Table of bulk modulus and mean nearest-neighbour distance for crystals of space group C2/m that contain oxygen

The table lists the bulk modulus and mean nearest-neighbour distance of 11 crystals of space group C2/m that contain oxygen, calculated with SevenNet-l3i5 in SevenNet 0.13.0.

\begin{tabular}{lrr}
\hline
crystal & bulk modulus (GPa) & mean nearest-neighbour distance (Å) \\
\hline
Sr4NbBiO8 & 86.15 & 2.20 \\
Bi4PClO4 & 44.92 & 2.40 \\
Ba2Bi2Se3O2 & 28.61 & 2.52 \\
Sr4NbSbO8 & 80.51 & 2.19 \\
Na2AlGaO4 & 129.81 & 2.07 \\
Sr2TaRuO6 & 171.25 & 2.12 \\
Mg4ZrGeO8 & 133.10 & 1.98 \\
RbKTa2O6 & 65.12 & 2.09 \\
Sr4NbAsO8 & 93.85 & 2.16 \\
LiAu7O4 & 81.24 & 1.99 \\
GeO2 & 162.01 & 1.82 \\
\hline
\end{tabular}

- Where the mean nearest-neighbour distance is larger, the bulk modulus is mostly lower.
- Compare Sr4NbBiO8 with RbKTa2O6: the mean nearest-neighbour distance is 2.20 Å and 2.09 Å respectively, so Sr4NbBiO8 has the larger mean nearest-neighbour distance, yet its bulk modulus is higher (86.15 GPa against 65.12 GPa).
- No monotonic trend in the bulk modulus appears down the group in Sr4NbAsO8 93.85 GPa, Sr4NbSbO8 80.51 GPa, Sr4NbBiO8 86.15 GPa.
- For the 3 crystals that contain bismuth, the mean bulk modulus is 53.23 GPa. The remaining crystals give 114.61 GPa.
- A similar mean nearest-neighbour distance need not mean a similar bulk modulus: Na2AlGaO4 and RbKTa2O6 have mean nearest-neighbour distances of 2.07 Å and 2.09 Å but bulk moduli of 129.81 GPa and 65.12 GPa.